Computed values for films that contain magnesium: ionisation energy, surface energy and electron affinity

For 7 films that contain magnesium, the ionisation energy, surface energy and electron affinity were calculated with PBEsol using the unnamed plane-wave code, and the results are collected in the following table.

```
crystal,crystal structure,film,ionisation energy (eV),surface energy (J/m²),electron affinity (eV)
Mg2ZnSe2S(100),Cmc2_1,12.3 Å,6.10,0.496,3.52
Mg3P2(0001),P-3m1,13.0 Å,3.90,0.745,2.20
Mg3Cd2O5(010),Immm,6.7 Å,5.13,0.767,3.46
MgSe(110),rock salt,11.7 Å,4.99,0.803,3.82
MgTaNbO6(100),P-42_1m,9.5 Å,7.99,1.058,5.12
MgZn3O4(010),Cm,8.1 Å,5.86,1.147,4.17
Mg2SiSnN4(100),I-4,9.4 Å,5.21,2.886,5.07
```

The surface energy and the electron affinity tend to rise together: most crystals with a higher surface energy also have a larger electron affinity. A case that does not fit is that of Mg3P2(0001) and Mg2ZnSe2S(100). The surface energy is 0.745 J/m² for Mg3P2(0001) and 0.496 J/m² for Mg2ZnSe2S(100), and the electron affinity is 2.20 eV and 3.52 eV, so the crystal with the higher surface energy here has the smaller electron affinity. Of all the entries, Mg2ZnSe2S(100) shows the lowest surface energy and Mg2SiSnN4(100) the highest, with values of 0.496 J/m² and 2.886 J/m² respectively.